The table lists maximum gap near the Fermi level and distance to the site's neighbours for 18 point defects in crystals that contain tungsten. All values were calculated with rev-vdW-DF2 in VASP 6.6.1.

| crystal | crystal structure | defect | max. gap near the Fermi level (eV) | mean distance to neighbours (Å) |
|---|---|---|---|---|
| WMoS4 | P-6m2 | 6.25% Cl | 0.536 | 2.5258 |
| W2SeS3 | Cm | As-doped, cell of 36 atoms | 0.850 | 2.5472 |
| WS2 | P6_3/mmc | Zn-doped, cell of 24 atoms | 0.360 | 2.4625 |
| WMoTeSe3 | P3m1 | Cr-doped, cell of 24 atoms | 0.413 | 2.4766 |
| W4TeSe7 | P3m1 | I-doped, cell of 36 atoms | 0.545 | 2.8135 |
| WMoTe4 | P-3m1 | 4.17% Bi | 0.524 | 2.8792 |
| WMoTeS3 | P3m1 | Cl-doped, cell of 24 atoms | 0.213 | 2.5393 |
| W2Mo2Te3Se5 | P3m1 | P-doped, cell of 36 atoms | 0.422 | 2.4320 |
| W2Se3S | P3m1 | P-doped, cell of 24 atoms | 0.711 | 2.4352 |
| WTeSe | Pnnm | Bi-doped, cell of 24 atoms | 0.525 | 2.8816 |
| WMoTe2Se2 | P-6m2 | Cl-doped, cell of 24 atoms | 0.331 | 2.5463 |
| W4Se5S3 | Pm | 25% Ta | 0.613 | 2.5184 |
| WMoTe2S2 | P-6m2 | As-doped, cell of 24 atoms | 0.243 | 2.5765 |
| W2TeSe2S | P3m1 | P-doped, cell of 24 atoms | 0.240 | 2.4251 |
| WMoTe3Se | P-3m1 | S-doped, cell of 36 atoms | 0.300 | 2.4151 |
| WMo3Te5Se3 | P3m1 | As-doped, cell of 36 atoms | 0.509 | 2.5703 |
| W3MoS8 | Pmm2 | 6.25% P | 0.646 | 2.4236 |
| W3MoSe5S3 | P3m1 | Cl-doped, cell of 36 atoms | 0.580 | 2.5087 |

Maximum gap near the Fermi level ranges from 0.213 eV for Cl-doped WMoTeS3 up to 0.850 eV for As-doped W2SeS3. Sorting the table by distance to the site's neighbours leaves the maximum gap near the Fermi level without any clear pattern. A mean maximum gap near the Fermi level of 0.388 eV holds for the 11 crystals that contain tellurium, against 0.614 eV for the rest. Similar distances to the site's neighbours (2.5258 Å for WMoS4 with 6.25% Cl, 2.5393 Å for Cl-doped WMoTeS3) do not bring similar maximum gaps near the Fermi level here: 0.536 eV against 0.213 eV.